Values: substitution energy and maximum gap near the Fermi level of 9 gallium-doped crystals that contain oxygen, obtained from PBE calculations run in SIESTA 5.4.2.

```
crystal    crystal structure                      defect  substitution energy (eV)  max. gap near the Fermi level (eV)
TiSi2O6                 C222  Ga-doped, cell of 36 atoms                     6.526                                3.87
MgZnO2                  Amm2  Ga-doped, cell of 24 atoms                     1.312                                1.33
MgZn2O3               Cmc2_1  Ga-doped, cell of 24 atoms                     0.298                                1.46
Zr2SiSnO8              I-4m2  Ga-doped, cell of 48 atoms                     4.887                                3.27
Zn2SiSnO6                 R3  Ga-doped, cell of 40 atoms                     0.730                                1.89
MgO                 wurtzite  Ga-doped, cell of 36 atoms                     3.113                                2.83
ZnO                rock salt  Ga-doped, cell of 32 atoms                     0.489                                0.58
ScIn3O6                   R3  Ga-doped, cell of 30 atoms                    -0.420                                2.01
MgZn4CdO6               P3m1  Ga-doped, cell of 36 atoms                    -0.403                                0.30
```

The substitution energy is highest for Ga-doped TiSi2O6, at 6.526 eV, and lowest for Ga-doped ScIn3O6, at -0.420 eV. The maximum gap near the Fermi level mostly rises with the substitution energy: a higher substitution energy tends to come with a larger maximum gap near the Fermi level. The trend fails for Ga-doped MgZnO2 against Ga-doped ScIn3O6. With the higher substitution energy (1.312 eV against -0.420 eV), Ga-doped MgZnO2 has the smaller maximum gap near the Fermi level (1.33 eV against 2.01 eV).

The energies given are those of neutral defects, taking atoms from or giving them to the pure elements.